Density, density of states near the Fermi level and mean nearest-neighbour distance in a set of crystals of space group R-3m

Below are the density, density of states near the Fermi level and mean nearest-neighbour distance of 8 crystals of space group R-3m. We calculated them with PBE, using Quantum ESPRESSO 7.5.

| crystal | density (g/cm³) | DOS within 0.2 eV of the Fermi level (states/eV per atom) | mean nearest-neighbour distance (Å) |
|---|---|---|---|
| TiAl4 | 3.100 | 0.57 | 2.7959 |
| In2AuPtGe2 | 9.566 | 0.39 | 2.7303 |
| YZrS2 | 5.237 | 0.48 | 2.6658 |
| Hf5Al2C3 | 10.232 | 0.27 | 2.4130 |
| Hf3TaN4 | 13.996 | 0.35 | 2.2495 |
| Hf3RuN4 | 12.857 | 0.24 | 2.2229 |
| TiMoN2 | 7.258 | 0.56 | 2.1216 |
| Ti4CrN5 | 5.529 | 0.43 | 2.1055 |

The density of states near the Fermi level ranges from 0.24 states/eV per atom for Hf3RuN4 to 0.57 states/eV per atom for TiAl4. Here density and density of states near the Fermi level mostly move in opposite directions. A higher density usually comes with a lower density of states near the Fermi level. Hf3TaN4 and Hf5Al2C3 break the pattern. With 13.996 g/cm³ against 10.232 g/cm³, Hf3TaN4 has the higher density. Its density of states near the Fermi level of 0.35 states/eV per atom is higher than the 0.27 states/eV per atom of Hf5Al2C3.